Calculated substitution energy and distance to the site's neighbours of zirconium-doped crystals

Calculations with rVV10, run in the unnamed plane-wave code, supplied the substitution energy and distance to the site's neighbours of the 11 zirconium-doped crystals collected in the table below.

| crystal | crystal structure | defect | substitution energy (eV) | mean distance to neighbours (Å) |
|---|---|---|---|---|
| WS2 | P6_3/mmc | Zr-doped, cell of 24 atoms | -0.715 | 2.5270 |
| TiNb2PtS8 | P3m1 | Zr-doped, cell of 48 atoms | -1.442 | 2.5686 |
| Hf3Te2S4 | P3m1 | Zr-doped, cell of 36 atoms | -0.067 | 2.6139 |
| NbS3 | P-1 | Zr-doped, cell of 32 atoms | -1.554 | 2.6388 |
| TiSnSeS3 | P3m1 | Zr-doped, cell of 36 atoms | -0.817 | 2.6475 |
| MoSe2 | P6_3/mmc | Zr-doped, cell of 24 atoms | -0.714 | 2.6602 |
| HfS3 | P2_1/m | Zr-doped, cell of 48 atoms | -0.210 | 2.6659 |
| Hf2TeSeS2 | P3m1 | Zr-doped, cell of 24 atoms | -0.092 | 2.6679 |
| PtSe2 | CdI2 type | Zr-doped, cell of 27 atoms | -1.843 | 2.7138 |
| TiTe2 | CdI2 type | Zr-doped, cell of 27 atoms | -0.455 | 2.8955 |
| HfTe2 | CdI2 type | Zr-doped, cell of 27 atoms | -0.247 | 2.9376 |

Of all the crystals listed, Zr-doped Hf3Te2S4 has the highest substitution energy, namely -0.067 eV, and Zr-doped PtSe2 the lowest, namely -1.843 eV. Comparing the distance to the site's neighbours with the substitution energy reveals no obvious pattern among these crystals. Although Zr-doped NbS3 and Zr-doped TiSnSeS3 share almost the same distance to the site's neighbours, namely 2.6388 Å and 2.6475 Å, they differ markedly in substitution energy, with -1.554 eV and -0.817 eV.